For 8 crystals with the wurtzite structure, I give the maximum zone-centre phonon frequency without LO shift and lattice parameter c below. These are calculated values, obtained with PET-OMat-S+D3(BJ) as implemented in UPET.

```
crystal  max. phonon at Γ, no LO shift (cm⁻¹)  c (Å)
BN                                       1128  4.202
BP                                        819  5.258
AlN                                       722  4.972
GaN                                       684  5.205
InN                                       555  5.752
ZnS                                       337  6.238
GaSb                                      221  7.112
InSb                                      171  7.586
```

For maximum zone-centre phonon frequency without LO shift, the range runs from 171 cm⁻¹ for InSb up to 1128 cm⁻¹ for BN. Where the maximum zone-centre phonon frequency without LO shift is higher, the lattice parameter c is usually smaller. Compare BP with AlN: BP has the higher maximum zone-centre phonon frequency without LO shift (819 cm⁻¹ versus 722 cm⁻¹), but a lattice parameter c (5.258 Å) that is larger than that of AlN (4.972 Å). Averaged over the 4 crystals that contain nitrogen, the maximum zone-centre phonon frequency without LO shift is 772 cm⁻¹, against 387 cm⁻¹ for the rest.